The table below lists the maximum zone-centre phonon frequency without LO shift and mean nearest-neighbour distance of 9 crystals that contain zirconium, all calculated with PBE in GPAW.

```
crystal     structure  max. phonon at Γ, no LO shift (cm⁻¹)  mean nearest-neighbour distance (Å)
Mg3Zr      Cu3Au type                                263.10                               3.1474
YZr           WC type                                134.47                               3.3343
ZrO2           rutile                                749.51                               2.1100
CaZrBi2          R-3m                                173.93                               3.0732
ZrTaCN         P4/mmm                                587.95                               2.2492
Ca2ZrSnO6      P4/mmm                                788.85                               2.2012
ZrO2         fluorite                                554.81                               2.2092
ZrSiC2            R3m                                746.29                               1.9841
ZrTaB2           R-3m                                617.36                               2.3449
```

If we order the crystals by mean nearest-neighbour distance, the maximum zone-centre phonon frequency without LO shift mostly falls along the list. A case that runs against it is Ca2ZrSnO6, whose mean nearest-neighbour distance of 2.2012 Å exceeds the 1.9841 Å of ZrSiC2, while its maximum zone-centre phonon frequency without LO shift of 788.85 cm⁻¹ is higher than the value for ZrSiC2, 746.29 cm⁻¹. The largest mean nearest-neighbour distance in the table is that of YZr, at 3.3343 Å. At the other end stands ZrSiC2, with 1.9841 Å.